## Ionisation energy and mean nearest-neighbour distance in a set of films that contain scandium

For 10 films that contain scandium, the ionisation energy and mean nearest-neighbour distance were calculated with PBEsol, using Quantum ESPRESSO, and are listed in the table.

```
crystal         crystal structure                     film  ionisation energy (eV)  mean nearest-neighbour distance (Å)
Sc2O3(0001)                  R-3c                    9.4 Å                    8.09                                2.017
ScInO3(11-20)                P3m1                   11.8 Å                    5.23                                2.070
ScAuO2(10-10)            P6_3/mmc                   11.2 Å                    5.20                                2.027
ScAlGaN3(110)                I4mm                    8.6 Å                    4.18                                2.033
ScIn3N4(10-10)                  –  12 Å, Sc at the surface                    3.65                                2.079
Sc4AlN5(110)                 I4/m                   19.6 Å                    3.52                                2.119
Sc2Al5N7(110)                   –  11 Å, Sc at the surface                    3.48                                1.904
YSc4N5(001)                  I4/m                    9.1 Å                    3.42                                2.194
Y2ScInN4(110)                P4mm                    4.7 Å                    3.40                                2.218
YSc2N3(110)                I4/mmm                    6.9 Å                    3.21                                2.205
```

In most cases, a crystal whose ionisation energy is higher has a smaller mean nearest-neighbour distance. For ScInO3(11-20) and Sc2Al5N7(110), the relation is reversed. The ionisation energy of ScInO3(11-20) is higher (5.23 eV against 3.48 eV), but its mean nearest-neighbour distance is larger (2.070 Å against 1.904 Å). The mean nearest-neighbour distance ranges from 1.904 Å for Sc2Al5N7(110) to 2.218 Å for Y2ScInN4(110).